# Calculated shear modulus, bulk modulus and elastic constant C33 of crystals of three elements

The table lists the shear modulus, bulk modulus and elastic constant C33 of 12 crystals of three elements, calculated with PBEsol in VASP 6.6.1.

```
crystal	shear modulus (GPa)	bulk modulus (GPa)	C33 (GPa)
Ag2HgI4 (P-42m)	6.14	16	21.35
BaMgSi (P4/nmm)	25.14	37	59.69
TaNbTe8 (P422)	20.91	39	85.83
RbNbO3 (P4mm)	30.82	59	34.87
In4AsP3 (P3m1)	30.21	63	123.86
LuAlIn2 (P4/mmm)	37.11	70	114.37
Si5GeSn2 (P-42m)	45.87	73	119.26
Al5BAs6 (P3m1)	39.80	76	173.30
ScSbO4 (I4_1/amd)	35.63	149	304.08
TiNbC (R3m)	32.06	183	273.01
WMoO6 (P4/mmm)	124.36	236	612.53
TiTaRe2 (P4mm)	112.11	264	372.55
```

The shear modulus ranges from 6.14 GPa for Ag2HgI4 to 124.36 GPa for WMoO6. A higher bulk modulus tends to go with a higher shear modulus. TiNbC and Si5GeSn2 run against the tendency. TiNbC has the higher bulk modulus, 183 GPa against 73 GPa, yet the lower shear modulus, 32.06 GPa against 45.87 GPa.